### Band gaps of crystals that contain arsenic

The table lists band gaps for 7 crystals that contain arsenic, calculated with HSE06 in PySCF. The crystal structures had been relaxed with LDA before these calculations. The mean atomic mass needs no calculation, since the formula already fixes it.

| crystal | structure | band gap (eV) | mean atomic mass (u) |
|---|---|---|---|
| In2SbAs | P-4m2 | 0.23 | 107 |
| AlAs | wurtzite | 2.39 | 51 |
| GaInSbAs | P3m1 | 0.38 | 95 |
| GaIn3As4 | P-43m | 0.49 | 89 |
| InAs | wurtzite | 0.40 | 95 |
| AlAs | zinc blende | 2.09 | 51 |
| AlGaSbAs | P3m1 | 0.94 | 73 |

AlAs (wurtzite) tops the table in band gap with 2.39 eV, while In2SbAs comes last with 0.23 eV. Crystals with a larger band gap mostly have a lower mean atomic mass. A mean band gap of 0.38 eV holds for the 4 crystals that contain indium, compared with 1.81 eV for the others.